Listed below are 12 films that contain oxygen with their ionisation energy, electron affinity and minimum direct gap, all calculated in VASP with SCAN. Relaxation of the crystal structures was done first, with r2SCAN.

<table>
<tr><th>crystal</th><th>crystal structure</th><th>film</th><th>ionisation energy (eV)</th><th>electron affinity (eV)</th><th>minimum direct gap (eV)</th></tr>
<tr><td>K2HBrO(100)</td><td>P2_1/m</td><td>19.0 Å</td><td>4.687</td><td>0.71</td><td>4.011</td></tr>
<tr><td>NaLaO2(11-20)</td><td>R-3m</td><td>7.2 Å</td><td>3.863</td><td>0.97</td><td>2.980</td></tr>
<tr><td>NaHO(010)</td><td>P2_1/m</td><td>8.4 Å</td><td>4.480</td><td>1.25</td><td>3.245</td></tr>
<tr><td>Cs2O(11-20)</td><td>R-3m</td><td>6.2 Å</td><td>2.333</td><td>1.26</td><td>1.078</td></tr>
<tr><td>Al2O3(11-20)</td><td>R3m</td><td>6.0 Å</td><td>6.936</td><td>2.19</td><td>4.768</td></tr>
<tr><td>NaReO4(101)</td><td>I4_1/a</td><td>9.8 Å</td><td>7.452</td><td>3.36</td><td>4.090</td></tr>
<tr><td>LiGaO2(010)</td><td>Pna2_1</td><td>9.6 Å</td><td>6.771</td><td>3.51</td><td>3.261</td></tr>
<tr><td>SiGeO4(110)</td><td>C222_1</td><td>15.0 Å</td><td>8.636</td><td>3.69</td><td>4.989</td></tr>
<tr><td>MgTaNbO6(100)</td><td>P-42_1m</td><td>9.5 Å</td><td>8.306</td><td>5.09</td><td>3.216</td></tr>
<tr><td>ZrHfTi2O8(010)</td><td>Imm2</td><td>10.1 Å</td><td>7.443</td><td>5.34</td><td>2.101</td></tr>
<tr><td>TiO2(110)</td><td>rutile</td><td>13.0 Å</td><td>7.752</td><td>5.35</td><td>2.405</td></tr>
<tr><td>PbO2(001)</td><td>rutile</td><td>3.4 Å</td><td>8.239</td><td>6.82</td><td>1.454</td></tr>
</table>

The highest ionisation energy is found for SiGeO4(110) and the lowest for Cs2O(11-20), with 8.636 eV and 2.333 eV. In most cases, a crystal with a higher ionisation energy also has a larger electron affinity. Compared with Cs2O(11-20), K2HBrO(100) has the higher ionisation energy (4.687 eV against 2.333 eV) and still the smaller electron affinity (0.71 eV against 1.26 eV).